Crystals of four elements: densities of states near the Fermi level

The table below lists the densities of states near the Fermi level of 12 crystals of four elements, calculated with PBE in Quantum ESPRESSO 7.5. Structural relaxation was carried out separately, with LDA, prior to these calculations. The mean atomic mass column is derived from the formula of each crystal, not calculated.

| crystal | DOS within 0.2 eV of the Fermi level (states/eV per atom) | mean atomic mass (u) |
|---|---|---|
| TiAgIrMo (Pmm2) | 0.936 | 111 |
| SrGaSO2 (P4/mmm) | 0.958 | 44 |
| NbAgIrMo (Pmm2) | 0.763 | 122 |
| SrFeSO2 (P4/mmm) | 0.313 | 42 |
| TaAgIrMo (Pmm2) | 0.742 | 144 |
| AlIn2AsP2 (P-3m1) | 0.423 | 66 |
| CsKMoF6 (F-43m) | 0.819 | 42 |
| Al2B2PN3 (Pmm2) | 0.171 | 19 |
| ZrTiSiGe (Pm) | 0.267 | 60 |
| InGeBiS4 (I-4m2) | 0.118 | 75 |
| La2ScTiO6 (P4/mmm) | 0.392 | 47 |
| LiCdAu2Pt4 (Pmmm) | 0.485 | 162 |

The highest density of states near the Fermi level in the table belongs to SrGaSO2, with 0.958 states/eV per atom. The lowest belongs to InGeBiS4, with 0.118 states/eV per atom. Plotting the density of states near the Fermi level against the mean atomic mass for these entries gives no recognizable trend. Of the crystals in the table, 4 contain molybdenum. Their mean density of states near the Fermi level is 0.815 states/eV per atom, against 0.391 states/eV per atom for the others.